The table below gives the lattice parameter c and mean nearest-neighbour distance for 9 crystals of space group I4/mmm that contain oxygen. All values were obtained from PBE+D3(BJ) calculations carried out in the unnamed plane-wave code.

| crystal | c (Å) | mean nearest-neighbour distance (Å) |
|---|---|---|
| Sr2CaCu2Bi2O8 | 30.97 | 2.154 |
| Sr2CdFe2Sb2O8 | 30.93 | 2.110 |
| Sr2CaCu2Sb2O8 | 30.76 | 2.117 |
| Sr2CaFe2Sb2O8 | 30.76 | 2.107 |
| Sr2ZnFe2Sb2O8 | 30.13 | 2.099 |
| Sr2MgFe2Sb2O8 | 30.08 | 2.094 |
| Sr2CaZn2Sb2O8 | 29.65 | 2.138 |
| Sr2CaCu2As2O8 | 29.15 | 2.051 |
| Sr3Fe2Br2O5 | 25.61 | 2.303 |

The lattice parameter c ranges from 25.61 Å for Sr3Fe2Br2O5 to 30.97 Å for Sr2CaCu2Bi2O8. We find no evident connection between the mean nearest-neighbour distance and the lattice parameter c for this set of crystals.

Calculations of this kind do not show whether all of these crystals can be made, and some of them exist only on paper.